Calculated values of the work function and density of states near the Fermi level follow for 6 single layers. The method is PBE, and the program is GPAW 26.7.0. The structures used here are those relaxed with rev-vdW-DF2.

\begin{tabular}{lrr}
\hline
crystal & work function (eV) & DOS within 0.2 eV of the Fermi level (states/eV per atom) \\
\hline
In2SnSe4 & 5.22 & 0.27 \\
TaMoO4 & 7.25 & 0.31 \\
TiPbTe3 & 4.88 & 0.53 \\
CdFeCl4 & 5.26 & 0.64 \\
FeS & 4.83 & 0.52 \\
CoTe2 & 4.90 & 0.68 \\
\hline
\end{tabular}

Sorting by the density of states near the Fermi level does not give any clear pattern in the work function. In the table, TaMoO4 has the largest work function, at 7.25 eV, and FeS has the smallest work function, at 4.83 eV.